### Table of minimum optical phonon frequency, maximum zone-centre phonon frequency without LO shift and minimum direct gap for crystals that contain zinc

Listed here are 7 crystals that contain zinc with their minimum optical phonon frequency, maximum zone-centre phonon frequency without LO shift and minimum direct gap. The values come from calculations with PBEsol, run in GPAW.

```
crystal           structure  min. optical phonon at Γ (cm⁻¹)  max. phonon at Γ, no LO shift (cm⁻¹)  minimum direct gap (eV)
Mg2ZnCdO4              P3m1                               54                                   619                    0.917
CaZn2P2               P-3m1                               89                                   300                    1.022
MgZnTe2                 R3m                               38                                   266                    1.304
KLiZnTe2              I-4m2                               70                                   350                    1.592
Na2ZnSnO4              C2/m                              135                                   560                    1.714
Zn2BeS3                Imm2                               91                                   546                    2.859
KZnF3      cubic perovskite                              119                                   426                    5.500
```

Crystals with a higher minimum optical phonon frequency tend to have a larger minimum direct gap as well. Against the trend, Mg2ZnCdO4 combines a higher minimum optical phonon frequency than MgZnTe2 (54 cm⁻¹ versus 38 cm⁻¹) with a smaller minimum direct gap (0.917 eV versus 1.304 eV).